### Summary of distance to the site's neighbours, gap between filled and empty levels and maximum atomic spin moment for point defects in crystals that contain chlorine

Calculations with rev-vdW-DF2, carried out in VASP, provide the distance to the site's neighbours, gap between filled and empty levels and maximum atomic spin moment of the 8 point defects in crystals that contain chlorine listed below.

| crystal | crystal structure | defect | mean distance to neighbours (Å) | gap between filled and empty levels (eV) | max. spin moment of an atom (μB) |
|---|---|---|---|---|---|
| NbCl3O | P-42_1m | 25% N | 1.97 | 0.000 | 0.6 |
| ReNCl4 | I4 | W-doped, cell of 24 atoms | 1.77 | 0.000 | 0.2 |
| CrCl3 | R-3 | Pt-doped, cell of 32 atoms | 2.42 | 0.000 | 2.9 |
| Ag2ReCl6 | R-3 | 12.5% Cd | 2.58 | 0.000 | 2.1 |
| NiCl2 | R-3m | 12.5% Se, −2% biaxial strain in the (0001) plane | 2.38 | 0.000 | 1.4 |
| CdCl2 | R-3m | Ga-doped, cell of 36 atoms | 2.64 | 0.218 | 0.4 |
| SnCl2 | Pnma | Sb-doped, cell of 24 atoms | 3.12 | 0.576 | 0.3 |
| BeCl2 | Ibam | 12.5% Te | 2.43 | 0.634 | 0.5 |

The largest distance to the site's neighbours in the table belongs to Sb-doped SnCl2 (3.12 Å). The smallest belongs to W-doped ReNCl4 (1.77 Å). In general, crystals with a larger distance to the site's neighbours also have a larger gap between filled and empty levels, although the relation is not strict. One exception is Ga-doped CdCl2, compared with BeCl2 with 12.5% Te. Although the distance to the site's neighbours of Ga-doped CdCl2 is larger (2.64 Å against 2.43 Å), its gap between filled and empty levels (0.218 eV) is smaller than that of BeCl2 with 12.5% Te (0.634 eV). For Pt-doped CrCl3 and BeCl2 with 12.5% Te, the distance to the site's neighbours differs only slightly (2.42 Å against 2.43 Å), whereas the gap between filled and empty levels differs markedly (0.000 eV against 0.634 eV).